Formation energy and maximum atomic spin moment of crystals of space group R-3m

I calculated formation energy and maximum atomic spin moment for 10 crystals of space group R-3m with PBE, using VASP 6.6.1. The results are collected in the table below.

| crystal | formation energy (eV/atom) | max. spin moment of an atom (μB) |
|---|---|---|
| Cr5In4Co10Bi | 0.232 | 2.3 |
| Mn2Ru7Mo4 | 0.183 | 3.6 |
| Ca2Mn5Co12 | 0.116 | 1.3 |
| La2Fe15Co2 | 0.068 | 2.5 |
| Ca3Fe6NiB2 | -0.018 | 2.1 |
| MnCdSe2 | -0.422 | 4.3 |
| Co3BiO8 | -0.876 | 0.5 |
| ZnCoO2 | -0.920 | 2.6 |
| Na2Ti3Cl8 | -1.532 | 1.6 |
| Eu2TeO | -2.023 | 6.6 |

Comparing the formation energy with the maximum atomic spin moment, I find no consistent pattern. The largest value of formation energy in this set, 0.232 eV/atom, is that of Cr5In4Co10Bi. The smallest, -2.023 eV/atom, is that of Eu2TeO. Among the entries, 3 crystals contain oxygen. Their mean formation energy comes to -1.273 eV/atom, while the remaining crystals give -0.196 eV/atom.